## Table of Fermi velocity and density of states near the Fermi level for crystals of three elements

Calculations with LDA+SOC in GPAW gave the Fermi velocity and density of states near the Fermi level listed here for 6 crystals of three elements. Before these calculations, the crystal structures were relaxed with PBE. The mean atomic mass was not a calculated result but followed from the formula.

```json
[
  {"crystal": "Ba2SbI", "structure": "P4/mmm", "mean Fermi velocity (×10⁵ m/s)": 2.38, "mean atomic mass (u)": 130.83, "DOS within 0.2 eV of the Fermi level (states/eV per atom)": 0.190},
  {"crystal": "LiGa2Au", "structure": "Heusler", "mean Fermi velocity (×10⁵ m/s)": 10.00, "mean atomic mass (u)": 85.84, "DOS within 0.2 eV of the Fermi level (states/eV per atom)": 0.285},
  {"crystal": "AlAgTe2", "structure": "R-3m", "mean Fermi velocity (×10⁵ m/s)": 4.66, "mean atomic mass (u)": 97.51, "DOS within 0.2 eV of the Fermi level (states/eV per atom)": 0.403},
  {"crystal": "GaInSb2", "structure": "C2/m", "mean Fermi velocity (×10⁵ m/s)": 9.23, "mean atomic mass (u)": 107.02, "DOS within 0.2 eV of the Fermi level (states/eV per atom)": 0.423},
  {"crystal": "TiNbGe2", "structure": "Pmm2", "mean Fermi velocity (×10⁵ m/s)": 4.97, "mean atomic mass (u)": 71.51, "DOS within 0.2 eV of the Fermi level (states/eV per atom)": 0.543},
  {"crystal": "TiVGe2", "structure": "Pmm2", "mean Fermi velocity (×10⁵ m/s)": 3.81, "mean atomic mass (u)": 61.02, "DOS within 0.2 eV of the Fermi level (states/eV per atom)": 0.685}
]
```

The Fermi velocity and the mean atomic mass did not appear to be related in any clear way here.